Table 1 gives calculated values of density, formation energy and mean nearest-neighbour distance for 13 crystals of space group Pm. The calculations used PBE and were run in VASP. Unlike the other columns, the mean atomic mass comes from the formula alone.

```json
[
  {"crystal": "ZnBe2Al2Ni", "density (g/cm³)": 4.080, "formation energy (eV/atom)": 0.01, "mean nearest-neighbour distance (Å)": 2.281, "mean atomic mass (u)": 33},
  {"crystal": "ScAlGa2N4", "density (g/cm³)": 4.559, "formation energy (eV/atom)": -0.94, "mean nearest-neighbour distance (Å)": 1.947, "mean atomic mass (u)": 33},
  {"crystal": "Si7Ge", "density (g/cm³)": 2.691, "formation energy (eV/atom)": 0.01, "mean nearest-neighbour distance (Å)": 2.368, "mean atomic mass (u)": 34},
  {"crystal": "TaV2PO10", "density (g/cm³)": 4.150, "formation energy (eV/atom)": -2.23, "mean nearest-neighbour distance (Å)": 1.687, "mean atomic mass (u)": 34},
  {"crystal": "ZrSi4Sn3S2O14", "density (g/cm³)": 4.422, "formation energy (eV/atom)": -2.01, "mean nearest-neighbour distance (Å)": 1.749, "mean atomic mass (u)": 35},
  {"crystal": "LuYAl2O6", "density (g/cm³)": 5.857, "formation energy (eV/atom)": -3.26, "mean nearest-neighbour distance (Å)": 1.938, "mean atomic mass (u)": 41},
  {"crystal": "Na2SbH2Br", "density (g/cm³)": 3.053, "formation energy (eV/atom)": -0.47, "mean nearest-neighbour distance (Å)": 2.250, "mean atomic mass (u)": 42},
  {"crystal": "Ti3MoSi4", "density (g/cm³)": 4.976, "formation energy (eV/atom)": -0.64, "mean nearest-neighbour distance (Å)": 2.475, "mean atomic mass (u)": 44},
  {"crystal": "Ti2Ni2Si3Ge", "density (g/cm³)": 5.442, "formation energy (eV/atom)": -0.42, "mean nearest-neighbour distance (Å)": 2.417, "mean atomic mass (u)": 46},
  {"crystal": "Zr3TiNb2N6", "density (g/cm³)": 7.246, "formation energy (eV/atom)": -1.50, "mean nearest-neighbour distance (Å)": 2.197, "mean atomic mass (u)": 49},
  {"crystal": "HfV3Si4", "density (g/cm³)": 6.450, "formation energy (eV/atom)": -0.46, "mean nearest-neighbour distance (Å)": 2.465, "mean atomic mass (u)": 55},
  {"crystal": "TiTa2WO8", "density (g/cm³)": 8.628, "formation energy (eV/atom)": -2.51, "mean nearest-neighbour distance (Å)": 2.005, "mean atomic mass (u)": 60},
  {"crystal": "Ta2NbV2CrC4", "density (g/cm³)": 9.519, "formation energy (eV/atom)": -0.45, "mean nearest-neighbour distance (Å)": 2.074, "mean atomic mass (u)": 66}
]
```

- Crystals with a higher formation energy tend to have a larger mean nearest-neighbour distance.
- The trend does not hold for ZnBe2Al2Ni relative to Ti3MoSi4. The formation energy is higher for ZnBe2Al2Ni (0.01 eV/atom) than for Ti3MoSi4 (-0.64 eV/atom). The mean nearest-neighbour distance of ZnBe2Al2Ni (2.281 Å) is nonetheless smaller than that of Ti3MoSi4 (2.475 Å).
- The mean nearest-neighbour distance ranges from 1.687 Å for TaV2PO10 to 2.475 Å for Ti3MoSi4.

Whether every crystal listed here can be synthesised is not settled by such calculations. Some are known only from theory.